**Table of entropy at 298 K, lattice parameter a and Grüneisen parameter for crystals with the bcc structure**

For 6 crystals with the bcc structure I give here the entropy at 298 K, lattice parameter a and Grüneisen parameter. The values come from my own calculations with PBEsol, run in Quantum ESPRESSO 7.5.

```
crystal  entropy at 298 K (J/(K·mol of atoms))  a (Å)  Grüneisen parameter at 300 K
Cr                                          22   2.81                         1.580
Li                                          27   3.44                         0.856
V                                           30   2.96                         1.504
W                                           33   3.15                         1.687
Au                                          47   3.24                         3.140
Ba                                          62   4.88                         0.706
```

I see a general tendency for the lattice parameter a to be larger in crystals whose entropy at 298 K is higher. The lattice parameter a of W is smaller than that of Li (3.15 Å against 3.44 Å), even though W has the higher entropy at 298 K (33 J/(K·mol of atoms) against 27 J/(K·mol of atoms)). No crystal here exceeds the lattice parameter a of Ba, which is 4.88 Å, and none falls below that of Cr, which is 2.81 Å.